Computed degree of spin polarisation near the Fermi level and Fermi velocity for crystals of two elements

Using FLEUR at the PBEsol level, the degree of spin polarisation near the Fermi level and Fermi velocity were worked out for 7 crystals of two elements, as the table shows. The column of mean atomic masses derived from the formulas, not from the calculations.

```
crystal    structure  mean atomic mass (u)  degree of spin polarisation (%)  mean Fermi velocity (×10⁵ m/s)
Cr3Si          Fm-3m                    46                             2.45                           2.979
MnSe       NiAs type                    67                             6.70                           3.861
MnNi2         I4/mmm                    57                            12.41                           2.522
CrFe3           R-3m                    55                            21.96                           3.067
CrAs       NiAs type                    63                            22.83                           3.719
GdO      zinc blende                    87                            48.83                           1.418
NiPd            R-3m                    83                            76.08                           2.934
```

No crystal in the table exceeded the degree of spin polarisation near the Fermi level of NiPd, which came to 76.08 %, and none fell below the 2.45 % of Cr3Si. Where the mean atomic mass was higher, the degree of spin polarisation near the Fermi level was usually higher too. One exception was MnSe compared with CrFe3. Its mean atomic mass was higher, at 67 u versus 55 u, but its degree of spin polarisation near the Fermi level, at 6.70 %, was lower than the 21.96 % of CrFe3.